For 8 crystals of space group I4/mmm, I computed the minimum direct gap and effective electron mass with VASP 6.6.1 at the LDA level, and the results are collected in the following table. Before these calculations, I relaxed the crystal structures with PBEsol. The mean atomic mass follows directly from the formula and does not depend on the calculations. Calculations of this kind do not show whether all of these crystals can be made, and some of them exist only on paper.

```
crystal     minimum direct gap (eV)  electron mass (mₑ)  mean atomic mass (u)
Ba3In2O6                      1.415               0.307                  67.1
Ba3Sn2O7                      2.211               0.349                  63.5
Ba3Sc2O6                      1.919               1.026                  54.4
Ba3In2O5F2                    2.647               0.323                  63.3
Ba3Pb2O7                      0.797               0.310                  78.2
Ba3Y2O6                       2.526               1.270                  62.3
Ba3Y2O5F2                     3.553               0.449                  59.0
Ba3Sc2O5F2                    4.075               0.631                  51.7
```

- Ba3Sc2O5F2 has the largest minimum direct gap in the table, at 4.075 eV, while Ba3Pb2O7 has the smallest, at 0.797 eV.
- Crystals with a higher mean atomic mass mostly have a smaller minimum direct gap.
- Compared with Ba3Sc2O6, Ba3In2O5F2 has a higher mean atomic mass, 63.3 u against 54.4 u. Its minimum direct gap, however, is larger: 2.647 eV for Ba3In2O5F2 and 1.919 eV for Ba3Sc2O6.
- Averaged over the 3 crystals that contain fluorine, the minimum direct gap is 3.425 eV. For the rest of the table, the mean is 1.774 eV.